The table below lists the effective electron mass and band gap of 8 crystals of four elements, all calculated with PBE in VASP.

```
crystal,electron mass (mₑ),band gap (eV)
La4ZnHgSe8 (I-4),0.38,1.47
Al4SbAs2P (P3m1),0.17,0.43
ScZn3GaO6 (R3m),0.22,1.15
SrZnTeO (Cmcm),0.18,1.35
RbZr2BiO6 (P4/mmm),0.43,2.00
Zn3Cd5SeS7 (P3m1),0.12,0.67
RbCaYTe3 (Cmcm),0.86,1.39
MgNb2Pb3O9 (P-3m1),0.31,2.65
```

The effective electron mass is largest for RbCaYTe3 (0.86 mₑ) and smallest for Zn3Cd5SeS7 (0.12 mₑ). If you sort the table by effective electron mass, you will find that a larger effective electron mass generally means a larger band gap. RbCaYTe3 and MgNb2Pb3O9 are an example that does not fit. Although the effective electron mass of RbCaYTe3 is larger (0.86 mₑ, versus 0.31 mₑ for MgNb2Pb3O9), its band gap is smaller (1.39 eV, versus 2.65 eV). Taking the mean effective electron mass of the 4 crystals that contain zinc gives 0.23 mₑ, and the same mean for all the others gives 0.44 mₑ.